Table of formation energy, effective hole mass and effective electron mass for crystals that contain sulfur

Below are calculated values of formation energy, effective hole mass and effective electron mass for 11 crystals that contain sulfur. The calculations used PBE in VASP. Mean atomic masses are taken from the formulas.

| crystal | mean atomic mass (u) | formation energy (eV/atom) | hole mass (mₑ) | electron mass (mₑ) |
|---|---|---|---|---|
| ZnCdHgS3 (Cm) | 79.09 | -0.51 | 0.2 | 0.1 |
| Zn2Cd4Se3S3 (P3m1) | 76.12 | -0.64 | 0.3 | 0.1 |
| Cd7SeS6 (R3m) | 75.59 | -0.63 | 0.4 | 0.1 |
| MgZn2Hg2S5 (Imm2) | 71.65 | -0.64 | 0.3 | 0.1 |
| Pb3SeS2 (Cmcm) | 127.45 | -0.55 | 0.1 | 0.2 |
| Mg3Cd3Te2SeS3 (P31m) | 70.04 | -0.83 | 0.5 | 0.2 |
| Mg7HgSe2S6 (Cm) | 45.06 | -1.22 | 0.7 | 0.2 |
| Yb4S3O (Pm-3m) | 100.55 | -2.32 | 0.6 | 0.4 |
| Cs2S3 (Cmc2_1) | 72.40 | -0.83 | 3.8 | 0.7 |
| Zn6PbS7 (R3m) | 58.85 | -0.71 | 0.6 | 1.1 |
| MnZn4S5 (P6_3mc) | 47.68 | -0.74 | 0.7 | 2.5 |

ZnCdHgS3 has the highest formation energy in the table, at -0.51 eV/atom. Yb4S3O has the lowest, at -2.32 eV/atom. In this table, the formation energy tends to be lower where the effective hole mass is larger. Cs2S3 and Yb4S3O do not fit the tendency. The effective hole mass is 3.8 mₑ for Cs2S3 and 0.6 mₑ for Yb4S3O. The formation energy is -0.83 eV/atom for Cs2S3 and -2.32 eV/atom for Yb4S3O, so the formation energy of Cs2S3 is higher.